This table lists the mean nearest-neighbour distance, surface energy and work function of 9 films with (10-10) faces, which I calculated with PBEsol in VASP.

```
crystal         crystal structure    film  mean nearest-neighbour distance (Å)  surface energy (J/m²)  work function (eV)
ZrTi2(10-10)               P6/mmm   8.1 Å                                2.707                    2.2                 3.6
Ta2C(10-10)             CdI2 type   8.0 Å                                2.136                    3.9                 3.8
CuAuSn2(10-10)              P-3m1   7.3 Å                                2.627                    0.9                 4.3
Ag(10-10)                     hcp   4.9 Å                                2.818                    1.0                 4.4
IrSn(10-10)             NiAs type   6.9 Å                                2.621                    1.3                 4.5
NiTe2(10-10)            CdI2 type  16.6 Å                                2.519                    0.6                 4.8
CoAg(10-10)             NiAs type   4.6 Å                                2.427                    1.2                 4.8
ZnNiTe2(10-10)              P-3m1  14.6 Å                                2.629                    0.4                 4.8
NiSe(10-10)             NiAs type  12.6 Å                                2.431                    0.6                 5.1
```

On the whole, a higher surface energy goes with a smaller work function in this table. This does not hold for IrSn(10-10) and CuAuSn2(10-10): IrSn(10-10) has the higher surface energy of the two, 1.3 J/m² against 0.9 J/m², and still the larger work function, 4.5 eV against 4.3 eV. Of the crystals in the table, 3 contain nickel. Their mean surface energy is 0.5 J/m², while the others average 1.8 J/m². In this table Ta2C(10-10) reaches the highest surface energy, 3.9 J/m², while ZnNiTe2(10-10) has the lowest surface energy, 0.4 J/m².